### Calculated values of cohesive energies for crystals that contain zinc

I ran AFQMC calculations in the unnamed plane-wave code for 12 crystals that contain zinc, and the table gives the cohesive energies that came out of them. All structures come from an earlier relaxation with HSE06. I did not calculate the mean atomic mass. It comes directly from the chemical formula.

| crystal | structure | mean atomic mass (u) | cohesive energy (eV/atom) |
|---|---|---|---|
| MgZnC2N4 | P2/m | 21.2 | 5.060 |
| ZnCN2 | R-3m | 26.4 | 4.705 |
| MgZnO2 | P3m1 | 30.4 | 4.453 |
| MgZnS2 | P3m1 | 38.5 | 3.580 |
| ZnSiP2 | P-4m2 | 38.9 | 3.610 |
| ZnO | wurtzite | 40.7 | 3.815 |
| ZnS | wurtzite | 48.7 | 3.225 |
| ZnGeP2 | P-4m2 | 50.0 | 3.330 |
| ZnAlAsSe | R3m | 61.6 | 3.384 |
| ZnAlSbSe | R3m | 73.3 | 3.151 |
| ZnInPTe | R3m | 84.7 | 2.916 |
| ZnInAsTe | R3m | 95.7 | 2.774 |

The highest cohesive energy in the table belongs to MgZnC2N4, at 5.060 eV/atom, and the lowest to ZnInAsTe, at 2.774 eV/atom. On the whole, the cohesive energy is lower where the mean atomic mass is higher, though not in every case. Compare ZnO with MgZnS2. Although ZnO has the higher mean atomic mass, 40.7 u against 38.5 u, its cohesive energy of 3.815 eV/atom is higher than that of MgZnS2, 3.580 eV/atom. Another case I want to point out involves ZnAlAsSe and ZnS. I obtain a mean atomic mass of 61.6 u for ZnAlAsSe and 48.7 u for ZnS, so ZnAlAsSe has the higher mean atomic mass. The cohesive energy of ZnAlAsSe, however, is higher, with 3.384 eV/atom for ZnAlAsSe against 3.225 eV/atom for ZnS. The mean cohesive energy is 4.364 eV/atom for the 3 crystals that contain magnesium and 3.434 eV/atom for all other crystals here.